## Computed mean nearest-neighbour distance, work function, surface energy and band gap of films that contain zinc

Below are 9 films that contain zinc. Their mean nearest-neighbour distance, work function, surface energy and band gap come from calculations with PBE, run in VASP.

| crystal | crystal structure | film | mean nearest-neighbour distance (Å) | work function (eV) | surface energy (J/m²) | band gap (eV) |
|---|---|---|---|---|---|---|
| Zn2As3I(001) | C2/c | 7.7 Å | 2.499 | 4.7 | 0.63 | 0.0 |
| ZnPtSn2(10-10) | P-3m1 | 11.4 Å | 2.668 | 4.3 | 0.64 | 0.0 |
| Ca2ZnSn(010) | Amm2 | 8.7 Å | 2.932 | 3.1 | 0.68 | 0.0 |
| LiZn3(0001) | P6_3/mmc | 4.4 Å | 2.698 | 3.8 | 0.71 | 0.0 |
| SrZnAlSi2(11-20) | P3m1 | 8.3 Å | 2.608 | 4.0 | 0.78 | 0.0 |
| Mg2ZnPd(110) | Heusler | 9.1 Å | 2.736 | 3.8 | 0.89 | 0.0 |
| ZnGeN2(10-10) | R-3m | 3.5 Å | 1.925 | 5.1 | 1.28 | 0.0 |
| ZnBi2O6(001) | P4_2/mnm | 14.9 Å | 2.090 | 6.7 | 1.41 | 0.0 |
| ZnBe3O4(010) | Amm2 | 10.2 Å | 1.627 | 4.6 | 3.24 | 0.0 |

Sorting the rows by work function reveals a pattern. Crystals whose work function is larger tend to have a mean nearest-neighbour distance that is smaller, though not in every case. Not every pair fits. Compare ZnBi2O6(001) (work function 6.7 eV, mean nearest-neighbour distance 2.090 Å) with ZnBe3O4(010) (work function 4.6 eV, mean nearest-neighbour distance 1.627 Å). The work function is larger for ZnBi2O6(001), and yet the mean nearest-neighbour distance is larger. Ca2ZnSn(010) has the largest mean nearest-neighbour distance in the table, 2.932 Å. At the other end, ZnBe3O4(010) has the smallest mean nearest-neighbour distance, 1.627 Å.